The table below holds the mean nearest-neighbour distance and interlayer binding energy of 7 sheets that contain indium, obtained from PBE+D3(BJ) calculations performed in VASP.

```
crystal                          form  mean nearest-neighbour distance (Å)  binding energy of the two layers (J/m²)
InSbTe3          parallel, Te over Sb                                 2.98                                    0.419
YInCl2           parallel, Cl over Cl                                 2.75                                    0.190
GaInTeSe      turned 180°, Se over In                                 2.64                                    0.298
InAuSe2          parallel, Au over Se                                 2.58                                    0.354
InS                parallel, S over S                                 2.53                                    0.177
ZnIn2S4   parallel, S over a deeper S                                 2.44                                    0.514
GaInO2             parallel, O over O                                 2.04                                    0.204
```

The interlayer binding energy varies without a discernible dependence on the mean nearest-neighbour distance.